## Calculated values of formation energy, mean nearest-neighbour distance and band gap for crystals that contain oxygen

The table below lists the formation energy, mean nearest-neighbour distance and band gap of 18 crystals that contain oxygen. I calculated all values with WC in SIESTA 5.4.2.

```
crystal    structure  formation energy (eV/atom)  mean nearest-neighbour distance (Å)  band gap (eV)
Sr2Cl2O         Cmmm                       -2.78                                2.670          3.276
CuSbSeO          R3m                       -0.40                                2.255          0.295
SrZr2SnO6       Cmmm                       -3.10                                2.187          2.272
La5AlO9           R3                       -3.43                                2.177          3.804
K2TaBiO6       Fm-3m                       -1.96                                2.174          0.000
Ba2TaBiO6       C2/m                       -2.71                                2.165          2.424
SrZr2SnO6       Pmm2                       -3.10                                2.134          2.934
TiO        NiAs type                       -2.67                                2.132          0.000
MgO        rock salt                       -2.88                                2.122          4.425
SrMn4O8         R-3m                       -2.16                                1.962          0.000
Mg2TiGeO6       C2/m                       -2.54                                1.960          2.271
LiCuBi2O6        R32                       -1.02                                1.942          0.000
AlGaIn2O6         Cm                       -2.02                                1.931          1.653
TiCuO2          R-3m                       -2.08                                1.910          0.000
NaCu3O2         R-3m                       -0.61                                1.881          1.199
MoTeO6          P4mm                       -1.09                                1.869          0.000
NbV3O10         Amm2                       -2.42                                1.727          1.429
SiO2          P6_222                       -2.80                                1.621          5.677
```

A larger band gap usually goes with a lower formation energy here. The tendency does not hold for AlGaIn2O6 and TiO. The band gap of AlGaIn2O6 is 1.653 eV and that of TiO is 0.000 eV, but the formation energy of AlGaIn2O6, -2.02 eV/atom, is higher than the -2.67 eV/atom of TiO. If I take the 4 crystals that contain copper, their formation energies average -1.03 eV/atom. For the rest of the table the average is -2.55 eV/atom. The formation energy ranges from -3.43 eV/atom for La5AlO9 to -0.40 eV/atom for CuSbSeO.

With WC, the calculated band gaps usually come out smaller than the measured values. Not all of these crystals are known to be makeable, and calculations of this kind cannot settle that. Some exist only on paper.